Computed densities of states near the Fermi level for crystals of three elements

The table lists the densities of states near the Fermi level of 10 crystals of three elements, calculated with RPBE in SIESTA 5.4.2. All structures used here had previously been relaxed with PBE. The mean atomic mass is not a result of the calculations but follows from the formula.

\begin{tabular}{lrr}
\hline
crystal & mean atomic mass (u) & DOS within 0.2 eV of the Fermi level (states/eV per atom) \\
\hline
Nb3VN4 (P-6m2) & 48 & 0.143 \\
TiTaSi4 (F222) & 57 & 0.262 \\
ScVC2 (R-3m) & 30 & 0.216 \\
Ru6WMo (P-6m2) & 111 & 1.046 \\
FeIrP (Amm2) & 93 & 0.371 \\
W4BO (I-4m2) & 127 & 0.454 \\
TaWMo (Fmm2) & 154 & 0.490 \\
SrRuO3 (I4/mcm) & 47 & 0.415 \\
Ni2CuSn (Ama2) & 75 & 0.631 \\
ZnPdW6 (P4/mmm) & 159 & 0.592 \\
\hline
\end{tabular}

Crystals with a higher mean atomic mass tend to have a higher density of states near the Fermi level as well. A counterexample is W4BO, whose mean atomic mass of 127 u is higher than the 75 u of Ni2CuSn, while its density of states near the Fermi level, 0.454 states/eV per atom, is lower than the 0.631 states/eV per atom found for Ni2CuSn.

TiTaSi4 and SrRuO3 form another exception. Although the mean atomic mass of TiTaSi4 is higher (57 u against 47 u), its density of states near the Fermi level is lower (0.262 states/eV per atom against 0.415 states/eV per atom). Among the crystals, 4 contain tungsten. Their mean density of states near the Fermi level is 0.645 states/eV per atom, that of the others 0.340 states/eV per atom.